Crystals that contain cobalt compared by Poisson's ratio, volume per atom and elastic constant C33

Each row is one of 11 crystals that contain cobalt, with its calculated Poisson's ratio, volume per atom and elastic constant C33. The method was PET-OMat-S, and the program was UPET.

```
crystal              Poisson's ratio  volume per atom (Å³)  C33 (GPa)
LaYCo6Sn4 (P6/mmm)              0.25                17.861     262.52
TaNbCo12Mo2 (P-6m2)             0.28                11.742     420.28
CoNi2 (P-3m1)                   0.28                10.777     379.39
FeCoNi2 (I-4m2)                 0.29                11.016     234.61
FeCo2Pd (P4/mmm)                0.30                12.339     211.68
MnFe2Co (P4/mmm)                0.31                11.295     263.56
VCoNiSi3 (R3m)                  0.31                13.217     258.86
MnCoPd3Pt3 (P-4m2)              0.33                14.805     227.67
TiCoAg2 (P4mm)                  0.35                15.793     116.27
CoCu2Sn (P4mm)                  0.37                14.047     190.92
AlCo5Si4 (P4/mmm)               0.38                10.979     204.00
```

The highest Poisson's ratio belongs to AlCo5Si4 (0.38), and the lowest Poisson's ratio to LaYCo6Sn4 (0.25). Where the elastic constant C33 is higher, the Poisson's ratio is mostly lower. MnFe2Co and FeCoNi2 go against this. MnFe2Co has the higher elastic constant C33 (263.56 GPa against 234.61 GPa) but the higher Poisson's ratio (0.31 against 0.29).